# Crystals that contain selenium: band gap and mean nearest-neighbour distance

For 6 crystals that contain selenium the band gap and mean nearest-neighbour distance were computed with sX-LDA, using VASP, and the results are listed below. The average atomic mass is just a consequence of the composition, so it is not an output of the calculations.

| crystal | band gap (eV) | mean nearest-neighbour distance (Å) | mean atomic mass (u) |
|---|---|---|---|
| Y2Se3 (P-3m1) | 1.5 | 2.807 | 82.9 |
| HgCdSe2 (Cm) | 0.6 | 2.633 | 117.7 |
| TlCd2AgSe4 (I-42m) | 0.7 | 2.631 | 106.6 |
| InCd2AgSe4 (I-42m) | 1.1 | 2.594 | 95.4 |
| ZnCd2HgSe4 (Cm) | 1.1 | 2.541 | 100.8 |
| ZnCdSe2 (Cm) | 1.8 | 2.495 | 83.9 |

On the whole, the band gap goes down as the mean atomic mass goes up: where the mean atomic mass is higher, the band gap is usually smaller. The trend does not hold everywhere. ZnCdSe2 has a higher mean atomic mass than Y2Se3 (83.9 u vs. 82.9 u), and still its band gap (1.8 eV) is larger than that of Y2Se3 (1.5 eV).